## Calculated volume per atom, net spin moment per atom and formation energy of crystals of space group P4/nmm that contain phosphorus

Below are calculated volume per atom, net spin moment per atom and formation energy for 11 crystals of space group P4/nmm that contain phosphorus. The method throughout is PBE, and the code is VASP 6.6.1.

| crystal | volume per atom (Å³) | net moment per atom (μB) | formation energy (eV/atom) |
|---|---|---|---|
| MnFeP | 11.84 | 0.0 | -0.534 |
| LuFe10P2 | 12.09 | 1.5 | -0.294 |
| VMnP | 12.11 | 0.4 | -0.712 |
| MnCuP | 12.51 | 0.0 | -0.263 |
| ScFe2P2 | 13.07 | 0.0 | -0.849 |
| TaMnP | 13.32 | 0.5 | -0.728 |
| SrCo3P | 15.51 | 0.0 | -0.196 |
| CrSbPO | 16.18 | 0.5 | -0.470 |
| NaMnP | 16.64 | 0.5 | -0.459 |
| CrBiPO | 17.07 | 0.6 | -0.557 |
| LaCrPO | 17.65 | 0.6 | -1.904 |

The highest formation energy belongs to SrCo3P, with -0.196 eV/atom, and the lowest formation energy to LaCrPO, with -1.904 eV/atom. Plotting the formation energy against the volume per atom for this set gives no clear pattern. The mean formation energy is -0.977 eV/atom among the 3 crystals that contain chromium and -0.504 eV/atom among the rest. A calculation like this cannot show whether each crystal can be made, and a few of them are known only on paper.